### Crystals that contain gallium and their minimum direct gap and effective hole mass

For 16 crystals that contain gallium, the minimum direct gap and effective hole mass were calculated with LDA, using CP2K 2026.2. The results are given in the following table. The crystal structures had been relaxed beforehand with PBE. Unlike the other columns, the mean atomic mass was derived from the formula of each crystal rather than calculated.

```
crystal	structure	minimum direct gap (eV)	mean atomic mass (u)	hole mass (mₑ)
Sc4AlGaN6	C2/m	0.87	30.05	0.5
GaAlN2	Pmn2_1	2.75	31.18	0.6
ScGaO3	R-3	4.14	32.54	1.5
ScGa3O6	R3	3.01	35.01	1.8
Sc2GaInO6	R3	2.94	37.04	2.1
Al4GaAsP4	Cm	1.72	37.65	0.3
ScGa2N3	P6_3mc	2.03	37.74	0.6
AlGa5N6	P31m	2.05	38.30	0.4
Zn3Ga2O6	R3m	0.76	39.23	0.8
ScGa2BP4	Pm	0.82	39.89	0.7
Al3Ga3AsP5	Pmm2	1.40	43.33	0.2
Al4GaIn2P7	Imm2	1.27	44.58	0.3
Ga3InN4	Pm	0.80	47.50	0.3
LaGaO3	R-3c	3.26	51.33	1.4
Ga5As2P3	R3m	0.61	59.14	0.1
Ga2Te3	Cc	0.58	104.45	0.2
```

Crystals with a larger effective hole mass generally also had a larger minimum direct gap. An exception to this tendency was Zn3Ga2O6: its effective hole mass was larger than that of Al4GaAsP4 (0.8 mₑ against 0.3 mₑ), yet its minimum direct gap was smaller (0.76 eV against 1.72 eV). The 5 crystals that contain oxygen had a mean minimum direct gap of 2.82 eV, against 1.35 eV for the others.